Table below has 10 crystals that contain aluminium. Columns: volume per atom, elastic constant C12 and effective hole mass. All values calculated with PBE in SIESTA 5.4.2. PBE volumes: usually slightly above measured values. Densities: slightly below.

| crystal | volume per atom (Å³) | C12 (GPa) | hole mass (mₑ) |
|---|---|---|---|
| Al2GaAs3 (I-4m2) | 24.07 | 22 | 0.2 |
| Al2SbAs (P-4m2) | 27.14 | 22 | 0.2 |
| Al2SbAs (R3m) | 27.19 | 33 | 0.2 |
| AlInP2 (P-4m2) | 23.72 | 30 | 0.2 |
| Al4As3P (I-42m) | 23.11 | 51 | 0.3 |
| Al3AsP2 (P3m1) | 21.95 | 47 | 0.3 |
| AlAgSe2 (I-42d) | 25.47 | 51 | 0.4 |
| AlN (wurtzite) | 10.69 | 126 | 0.6 |
| Sc2Al2InN5 (R-3m) | 10.70 | 126 | 0.6 |
| YAlO3 (cubic perovskite) | 10.32 | 115 | 0.7 |

Of these crystals, 5 contain arsenic. Their elastic constants C12 average 35 GPa, against 90 GPa for the others. Crystals with a higher elastic constant C12 mostly have a larger effective hole mass too. Not without exceptions. AlN is an exception with respect to YAlO3. Its elastic constant C12 is higher (126 GPa against 115 GPa), but its effective hole mass is smaller (0.6 mₑ against 0.7 mₑ).